## Results on elastic constant C11, volume per atom and shear modulus for crystals of two elements

Below are the elastic constant C11, volume per atom and shear modulus of 15 crystals of two elements. All values come from GFN1-xTB calculations run in tblite.

\begin{tabular}{lrrr}
\hline
crystal & C11 (GPa) & volume per atom (Å³) & shear modulus (GPa) \\
\hline
SiC3 (P-4m2) & 602 & 8.21 & 221.72 \\
RuO2 (Pa-3) & 281 & 9.72 & 79.47 \\
RuO2 (rutile) & 227 & 10.55 & 69.40 \\
TiC (zinc blende) & 236 & 11.97 & 41.48 \\
Ge2C (Fd-3m) & 145 & 15.22 & 42.03 \\
TaW6 (I4/mmm) & 442 & 16.77 & 147.46 \\
Nb7Au (Im-3m) & 153 & 17.77 & 49.17 \\
TiS2 (Fd-3m) & 47 & 18.79 & 18.58 \\
AlAs (Pa-3) & 116 & 19.39 & 35.55 \\
BeTe (wurtzite) & 173 & 21.42 & 59.05 \\
AlAs (zinc blende) & 89 & 21.68 & 27.50 \\
AlP (R-3m) & 83 & 22.79 & 26.01 \\
SiGe (P-6m2) & 134 & 23.18 & 37.49 \\
Si2Sn (P-3m1) & 106 & 24.88 & 28.76 \\
Ge7Sn (P3m1) & 99 & 25.21 & 25.44 \\
\hline
\end{tabular}

For shear modulus, the range runs from 18.58 GPa for TiS2 up to 221.72 GPa for SiC3. Crystals with a higher elastic constant C11 mostly have a higher shear modulus as well, though not in every case. Against this trend, TiC has a higher elastic constant C11 than Nb7Au (236 GPa and 153 GPa), but its shear modulus of 41.48 GPa is lower than the 49.17 GPa of Nb7Au. Averaged over the 3 crystals that contain carbon, the shear modulus is 101.74 GPa, compared with 50.32 GPa for all others.